# Table of band gap, ionisation energy and electron affinity for films with (001) faces

Below are 17 films with (001) faces with their band gap, ionisation energy and electron affinity. All values were calculated with PBEsol using Quantum ESPRESSO 7.5.

| crystal | crystal structure | film | band gap (eV) | ionisation energy (eV) | electron affinity (eV) |
|---|---|---|---|---|---|
| HfNb2O6(001) | P4_2/mnm | 4.5 Å | 1.6 | 4.71 | 3.08 |
| HfSO(001) | P2_13 | 11.3 Å | 2.1 | 5.06 | 2.92 |
| RbBr(001) | – | 10 Å, Rb at the surface | 4.3 | 5.86 | 1.59 |
| PdPtSe4(001) | P2_1/c | 8.9 Å | 0.3 | 4.84 | 4.50 |
| BiS2(001) | C2/m | 4.4 Å | 1.4 | 5.54 | 4.14 |
| Li2TiF6(001) | P4_2/mnm | 4.5 Å | 4.8 | 8.42 | 3.60 |
| CaBr2(001) | Pnnm | 4.3 Å | 4.8 | 7.42 | 2.59 |
| NaH(001) | rock salt | 12.0 Å | 3.3 | 4.14 | 0.88 |
| Sn(001) | diamond | 11.4 Å, H-capped | 0.5 | 4.75 | 4.25 |
| Hf2N2O(001) | C2/c | 7.2 Å | 3.0 | 7.13 | 4.09 |
| Si(001) | diamond | 12.2 Å, H-capped | 1.0 | 4.94 | 3.97 |
| MgWO4(001) | P2/c | 4.9 Å | 4.4 | 7.77 | 3.33 |
| AlN(001) | rock salt | 14.2 Å | 3.4 | 4.82 | 1.38 |
| GeSnO4(001) | P2_1/c | 5.1 Å | 1.1 | 7.41 | 6.31 |
| ZrTiO4(001) | P2_1 | 10.1 Å | 2.7 | 4.32 | 1.65 |
| ZnSn2O5(001) | Cmcm | 15.4 Å | 0.8 | 6.50 | 5.71 |
| NaBrO3(001) | P2_13 | 10.0 Å | 4.3 | 6.80 | 2.47 |

In most cases, the crystals with a larger band gap show a smaller electron affinity. Not every pair fits. The band gap of Li2TiF6(001) is larger than that of ZrTiO4(001) (4.8 eV against 2.7 eV), and still the electron affinity of Li2TiF6(001) is larger (3.60 eV against 1.65 eV).